Below are Fermi velocity and elastic constant C33 for 12 crystals that contain copper. Every value comes from PBEsol calculations done in Quantum ESPRESSO 7.5.

| crystal | structure | mean Fermi velocity (×10⁵ m/s) | C33 (GPa) |
|---|---|---|---|
| MgCuO2 | P-4m2 | 1.61 | 98 |
| CuSbS2 | P3m1 | 3.93 | 134 |
| CuAgSn2 | P-3m1 | 10.56 | 139 |
| CuAuSn2 | P-3m1 | 11.31 | 175 |
| ScCu2 | I4/mmm | 5.02 | 190 |
| CaCuO2 | P4/mmm | 6.73 | 193 |
| NiCu2Hg | P4/mmm | 5.80 | 210 |
| TaCu2Ir | P4/mmm | 3.52 | 239 |
| CoCu | P4/nmm | 3.13 | 250 |
| AlCuPt2 | P4/mmm | 5.90 | 284 |
| NbCo2Cu | P4/mmm | 1.72 | 378 |
| CuW | P4/nmm | 3.98 | 388 |

Across these crystals, elastic constant C33 and Fermi velocity do not follow each other in any evident way. Range of elastic constant C33: from 98 GPa for MgCuO2 up to 388 GPa for CuW.